## Calculated ionisation energy and mean nearest-neighbour distance of sheets that contain oxygen

The following table gives calculated values for 7 sheets that contain oxygen: the ionisation energy and mean nearest-neighbour distance, obtained with rev-vdW-DF2 in Quantum ESPRESSO.

```json
[
  {"crystal": "WO2F2", "form": "single layer", "ionisation energy (eV)": 9.0, "mean nearest-neighbour distance (Å)": 1.817},
  {"crystal": "TiGeO3", "form": "2 layers", "ionisation energy (eV)": 5.6, "mean nearest-neighbour distance (Å)": 1.927},
  {"crystal": "Tl2O", "form": "3 layers", "ionisation energy (eV)": 4.9, "mean nearest-neighbour distance (Å)": 2.555},
  {"crystal": "MoBr2O2", "form": "single layer", "ionisation energy (eV)": 7.0, "mean nearest-neighbour distance (Å)": 2.037},
  {"crystal": "MoO3", "form": "2 layers", "ionisation energy (eV)": 8.7, "mean nearest-neighbour distance (Å)": 1.767},
  {"crystal": "NiO2", "form": "2 layers", "ionisation energy (eV)": 8.2, "mean nearest-neighbour distance (Å)": 1.876},
  {"crystal": "WCl2O2", "form": "single layer", "ionisation energy (eV)": 8.1, "mean nearest-neighbour distance (Å)": 1.987}
]
```

There is a general trend in the table. When the mean nearest-neighbour distance is larger, the ionisation energy is in most cases lower. Not every pair follows the tendency. WO2F2 has the larger mean nearest-neighbour distance (1.817 Å, compared with 1.767 Å for MoO3), yet its ionisation energy is higher (9.0 eV, compared with 8.7 eV). The largest mean nearest-neighbour distance belongs to Tl2O, at 2.555 Å. The smallest mean nearest-neighbour distance belongs to MoO3, at 1.767 Å.